## Properties of crystals of space group Cmmm: density of states near the Fermi level and maximum atomic spin moment

The following entries cover 12 crystals of space group Cmmm. Their density of states near the Fermi level and maximum atomic spin moment are calculated values, obtained with LDA in VASP. The crystal structures had previously been relaxed with PBEsol. Unlike the other columns, the mean atomic mass comes from the formula rather than from the calculations.

```
crystal   mean atomic mass (u)  DOS within 0.2 eV of the Fermi level (states/eV per atom)  max. spin moment of an atom (μB)
Fe2CoRh                     68                                                      1.141                             2.813
Fe2CoIr                     91                                                      1.013                             2.516
Mn3Zn4Cu                    61                                                      0.726                             2.635
TiVO4                       27                                                      0.497                             0.860
Mn3Zn4Au                    78                                                      0.684                             2.731
MnFe3                       56                                                      1.209                             2.094
Co3Si2Ge                    51                                                      0.958                             0.357
NbCrS4                      46                                                      0.583                             1.972
Mn3Zn4Ni                    61                                                      0.752                             2.708
Mn3Zn4Ag                    67                                                      0.734                             2.735
FeCo                        57                                                      1.111                             2.451
VCrS4                       39                                                      0.776                             1.533
```

At one end of the range stands Fe2CoRh, with a maximum atomic spin moment of 2.813 μB. At the other stands Co3Si2Ge, with 0.357 μB. There is a general tendency for the mean atomic mass to be higher in crystals with a larger maximum atomic spin moment. Compared with Fe2CoIr, Mn3Zn4Ag has the larger maximum atomic spin moment (2.735 μB against 2.516 μB) and yet the lower mean atomic mass (67 u against 91 u). The 4 crystals that contain zinc have a mean maximum atomic spin moment of 2.702 μB, against 1.825 μB for the others. Descending a group in one element gives the series Mn3Zn4Cu 2.635 μB, Mn3Zn4Ag 2.735 μB, Mn3Zn4Au 2.731 μB, yet the maximum atomic spin moment follows no single direction.